## The density, volume per atom and formation energy of crystals that contain vanadium

The following table lists 10 crystals that contain vanadium together with their density, volume per atom and formation energy, values that were obtained from r2SCAN calculations carried out in GPAW.

| crystal | density (g/cm³) | volume per atom (Å³) | formation energy (eV/atom) |
|---|---|---|---|
| TiV4Si3 (I4/mcm) | 5.23 | 13.33 | -0.5871 |
| TiV2 (cubic Laves) | 5.54 | 14.96 | 0.1048 |
| VGe2B (P3m1) | 5.62 | 15.28 | 0.3323 |
| V2H (C222) | 5.81 | 9.80 | -0.1845 |
| VN (NiAs type) | 6.23 | 8.66 | -1.1696 |
| Nb3VSiC3 (P3m1) | 6.82 | 11.98 | -0.6174 |
| TiVGe4 (F222) | 7.12 | 15.13 | -0.2598 |
| TaNb4VC2N4 (Cm) | 8.86 | 10.68 | -0.9729 |
| V3Bi2 (R-3m) | 9.85 | 19.25 | 0.0928 |
| V3Au (Cu3Au type) | 10.05 | 14.45 | 0.0456 |

Of all the crystals listed, VGe2B shows the highest formation energy (0.3323 eV/atom), while the lowest formation energy belongs to VN (-1.1696 eV/atom). In most cases, a crystal whose volume per atom is larger than that of another also has the higher formation energy of the two, though some pairs depart from this pattern. TiV4Si3 runs against this tendency: its volume per atom of 13.33 Å³ is larger than that of V2H (9.80 Å³), yet its formation energy, -0.5871 eV/atom, is lower than the -0.1845 eV/atom found for V2H. Another case runs against the trend. Although the volume per atom of TiVGe4 is larger than that of V3Au (15.13 Å³ versus 14.45 Å³), the formation energy of TiVGe4 is lower, at -0.2598 eV/atom compared with 0.0456 eV/atom.